The table below gives the band gap and volume per atom of 11 crystals of space group R3m. I calculated all values with HSE06 in the unnamed code.

```
crystal     band gap (eV)  volume per atom (Å³)
SnPb4TeSe4           0.63                29.907
In4AsP3              1.01                26.365
CdHgS2               1.08                25.724
MgZnSe2              2.69                24.728
Ga4InP5              2.01                21.426
BaPbO3               0.00                15.582
BaTiO3               4.11                12.936
K2TaNbO6             3.72                12.809
BaSrTi2O6            3.84                12.390
SrTiO3               3.56                11.865
InGaZnO4             3.04                11.655
```

The volume per atom is largest for SnPb4TeSe4 and smallest for InGaZnO4, with values of 29.907 Å³ and 11.655 Å³. Crystals with a larger volume per atom mostly have a smaller band gap. The tendency does not hold for BaTiO3 and InGaZnO4. The volume per atom is 12.936 Å³ for BaTiO3 and 11.655 Å³ for InGaZnO4, so it is larger for BaTiO3, whereas the band gap of BaTiO3 (4.11 eV) is larger than that of InGaZnO4 (3.04 eV).